Crystals of space group P-43m that contain phosphorus compared by estimated Vickers hardness, Poisson's ratio and lattice parameter a

Here are 6 crystals of space group P-43m that contain phosphorus, each with its estimated Vickers hardness, Poisson's ratio and lattice parameter a. None of these numbers is measured. They come from SevenNet-l3i5 calculations that I ran in SevenNet.

```
crystal,estimated Vickers hardness (GPa),Poisson's ratio,a (Å)
B4P3N,19,0.1869,4.3340
AlB3P4,13,0.3019,4.6952
Al4P3N,5,0.3462,5.2129
Al3BP4,7,0.3060,5.2157
Ga4P3N,5,0.3356,5.2546
In4P3N,4,0.3036,5.6920
```

The lattice parameters a range from 4.3340 Å for B4P3N up to 5.6920 Å for In4P3N. I see a general tendency for the lattice parameter a to be smaller when the estimated Vickers hardness is higher. It is a tendency, not a law. Al3BP4 and Al4P3N break the pattern. With 7 GPa, Al3BP4 has the higher estimated Vickers hardness (against 5 GPa for Al4P3N), while its lattice parameter a of 5.2157 Å is larger than the 5.2129 Å of Al4P3N. The 3 crystals that contain boron have a mean lattice parameter a of 4.7483 Å, the others one of 5.3865 Å.